### The lattice parameter a and minimum direct gap of crystals of space group P3m1 that contain nitrogen

This table collects calculated lattice parameter a and minimum direct gap for 7 crystals of space group P3m1 that contain nitrogen. The calculations were carried out in CP2K with PBE+D3.

```
crystal   a (Å)  minimum direct gap (eV)
GaBPN     3.194                      0.5
AlGaInN3  3.286                      0.7
ZnSiN2    3.053                      0.8
AlBPN     3.155                      1.4
GaAlN2    3.159                      2.8
Al2GaN3   3.129                      2.9
AlBN2     2.850                      5.0
```

Of the crystals in the table, AlBN2 has the largest minimum direct gap (5.0 eV) and GaBPN has the smallest minimum direct gap (0.5 eV). Broadly speaking, the minimum direct gap falls as the lattice parameter a rises, though there are some exceptions. GaAlN2 and ZnSiN2 are a case where the tendency fails, since GaAlN2 has the larger lattice parameter a (3.159 Å compared with 3.053 Å) but a minimum direct gap that is larger (2.8 eV compared with 0.8 eV).